For this exercise we took 16 crystals that contain mercury and calculated their minimum optical phonon frequency, volume per atom and Young's modulus with PET-OMat-S, using UPET. The results are in the table. The column with the mean atomic mass was taken from the formulas, not from the calculations.

| crystal | min. optical phonon at Γ (cm⁻¹) | mean atomic mass (u) | volume per atom (Å³) | Young's modulus (GPa) |
|---|---|---|---|---|
| Ni2HgSi (P4/mmm) | 57 | 87 | 13.49 | 106.82 |
| Mn2HgSi (P4/mmm) | 75 | 85 | 14.23 | 106.15 |
| BeHgS2 (P3m1) | 64 | 68 | 20.02 | 75.23 |
| Zn2Cd3HgS6 (Cm) | 28 | 72 | 24.20 | 55.10 |
| NaScInHg (P4/nmm) | 38 | 96 | 23.28 | 54.97 |
| GaCuHg2Se4 (I-4) | 30 | 106 | 26.36 | 51.53 |
| BeHg3O4 (I-42m) | 31 | 84 | 14.63 | 50.44 |
| MgCdHgS3 (P3m1) | 30 | 72 | 25.36 | 46.37 |
| Be2HgTe2S (P3m1) | 25 | 84 | 23.72 | 43.94 |
| Cd3HgSe2S2 (Pmm2) | 28 | 95 | 28.19 | 42.83 |
| ZnAg2HgAs2S6 (P1) | 30 | 69 | 22.77 | 40.02 |
| Cd2Hg2Te3Se (P3m1) | 20 | 136 | 35.12 | 34.76 |
| MgHg5Te3Se3 (P3m1) | 15 | 137 | 33.23 | 34.48 |
| Mg3HgTe3S (P3m1) | 22 | 86 | 32.00 | 34.41 |
| KCo2Hg9 (P6/mmm) | 26 | 164 | 25.05 | 29.56 |
| HgPdSi2 (Cmcm) | -54 | 91 | 17.87 | 27.00 |

Of all the crystals, Ni2HgSi had the highest Young's modulus (106.82 GPa), while HgPdSi2 had the lowest (27.00 GPa). The Young's modulus and the minimum optical phonon frequency tended to move together. Crystals whose Young's modulus was higher mostly had a minimum optical phonon frequency that was higher. The trend did not hold for every pair. Zn2Cd3HgS6 had the higher Young's modulus (55.10 GPa against 50.44 GPa), yet its minimum optical phonon frequency (28 cm⁻¹) was lower than that of BeHg3O4 (31 cm⁻¹). A second case that broke the pattern involved Cd2Hg2Te3Se and KCo2Hg9. For Cd2Hg2Te3Se we obtained a Young's modulus of 34.76 GPa and a minimum optical phonon frequency of 20 cm⁻¹, and for KCo2Hg9 a Young's modulus of 29.56 GPa and a minimum optical phonon frequency of 26 cm⁻¹. So Cd2Hg2Te3Se had the higher Young's modulus, but its minimum optical phonon frequency was lower. The 3 crystals that contain silicon had a mean Young's modulus of 79.99 GPa. For the other crystals the mean was 45.66 GPa. Some frequencies in the table came out negative. By convention, these represented imaginary frequencies, which meant the structure could not remain stable as it was.